The table below lists the isotopically pure lattice thermal conductivity at 300 K, maximum zone-centre phonon frequency without LO shift and mean nearest-neighbour distance of 9 crystals of three elements, all calculated with r2SCAN in the unnamed plane-wave code.

| crystal | structure | lattice thermal conductivity at 300 K, single isotopes (W/(m K)) | max. phonon at Γ, no LO shift (cm⁻¹) | mean nearest-neighbour distance (Å) |
|---|---|---|---|---|
| In4Sb3As | Amm2 | 11.4 | 193.89 | 2.748 |
| Mg4Te3Se | P-4m2 | 12.3 | 296.20 | 2.724 |
| In4SbAs3 | Amm2 | 13.5 | 211.53 | 2.669 |
| GaIn3As4 | Pmm2 | 16.7 | 244.65 | 2.552 |
| Al2Ga3As5 | Imm2 | 34.0 | 367.78 | 2.454 |
| MgZn4S5 | I-4m2 | 18.3 | 411.15 | 2.349 |
| Zn2SnO4 | Imma | 13.4 | 647.70 | 2.016 |
| TiSnO4 | I4_1md | 6.8 | 780.43 | 1.970 |
| Si3SnO8 | Cmmm | 24.4 | 923.27 | 1.803 |

In4Sb3As has the largest mean nearest-neighbour distance in the table, at 2.748 Å, while Si3SnO8 has the smallest mean nearest-neighbour distance, at 1.803 Å. The maximum zone-centre phonon frequency without LO shift and the mean nearest-neighbour distance run roughly against each other in this table, in that a higher maximum zone-centre phonon frequency without LO shift usually comes with a smaller mean nearest-neighbour distance. This does not hold for Mg4Te3Se and In4SbAs3. The maximum zone-centre phonon frequency without LO shift of Mg4Te3Se is higher (296.20 cm⁻¹ against 211.53 cm⁻¹), but its mean nearest-neighbour distance of 2.724 Å is larger than the 2.669 Å of In4SbAs3.